Calculated formation energy, density and volume per atom for crystals of three elements

Logged here are 8 crystals of three elements with their formation energy, density and volume per atom, computed at the r2SCAN-L level using VASP 6.6.1.

| crystal | structure | formation energy (eV/atom) | density (g/cm³) | volume per atom (Å³) |
|---|---|---|---|---|
| Cr8BC3 | P422 | -0.0044 | 7.13 | 8.981 |
| MgScAu2 | Heusler | -0.7043 | 10.35 | 18.578 |
| CrMoP2 | P-6m2 | -0.5031 | 6.45 | 13.513 |
| Ti3C2N | I4/mmm | -1.3284 | 5.06 | 9.932 |
| Al3Ni2Rh | P4/mmm | -0.7864 | 6.75 | 12.349 |
| Cr8B3C | P422 | -0.2026 | 6.98 | 9.133 |
| Ca2MgSe3 | Cc | -1.7243 | 2.99 | 31.555 |
| MgHgS2 | I-42d | -0.8742 | 4.93 | 24.314 |

By and large, the volume per atom falls as the formation energy rises. Crystals whose formation energy is higher tend to have a volume per atom that is smaller. MgScAu2 goes against this: its formation energy is higher than that of Ti3C2N (-0.7043 eV/atom against -1.3284 eV/atom), yet its volume per atom is larger (18.578 Å³ against 9.932 Å³). The largest volume per atom in the table belongs to Ca2MgSe3 (31.555 Å³), and the smallest to Cr8BC3 (8.981 Å³).